Summary of surface energy, band gap and electron affinity in films that contain oxygen

Below are 14 films that contain oxygen with their surface energy, band gap and electron affinity, all computed at the PBEsol level using the unnamed code.

| crystal | crystal structure | film | surface energy (J/m²) | band gap (eV) | electron affinity (eV) |
|---|---|---|---|---|---|
| KClO3(010) | P2_1/m | 14.0 Å | 0.182 | 5.09 | 1.587 |
| TeO2(100) | P4_12_12 | 9.7 Å | 0.466 | 2.74 | 2.997 |
| TiWO5(100) | Pmn2_1 | 9.4 Å | 0.776 | 0.99 | 5.527 |
| Mg3Cd2O5(010) | Immm | 4.4 Å | 0.784 | 1.68 | 3.462 |
| ZrO2(001) | Pnma | 14.5 Å | 0.822 | 3.83 | 2.369 |
| ZnO(10-10) | wurtzite | 11.2 Å | 0.998 | 0.88 | 4.947 |
| NiWO4(010) | P2/c | 11.2 Å | 1.142 | 0.33 | 6.823 |
| ThSiO4(110) | I4_1/amd | 12.6 Å | 1.158 | 4.30 | 2.781 |
| MgO(11-20) | P6_3/mmc | 7.0 Å | 1.243 | 3.04 | 2.303 |
| TaGaO4(001) | P2/c | 5.0 Å | 1.308 | 2.86 | 4.173 |
| GeO2(001) | P4_12_12 | 10.8 Å | 1.544 | 2.14 | 5.925 |
| MgZnO2(10-10) | R-3m | 5.2 Å | 1.759 | 0.70 | 3.390 |
| ZrHfO4(001) | P-42_1m | 12.9 Å | 1.773 | 3.63 | 2.130 |
| LiNbO3(001) | C2/c | 14.7 Å | 2.272 | 2.77 | 3.477 |

No clear link between electron affinity and surface energy appears in these data. Mg3Cd2O5(010) and LiNbO3(001) have nearly the same electron affinity (3.462 eV and 3.477 eV) but clearly different surface energies (0.784 J/m² and 2.272 J/m²). In this set, the surface energy is highest for LiNbO3(001) (2.272 J/m²) and lowest for KClO3(010) (0.182 J/m²).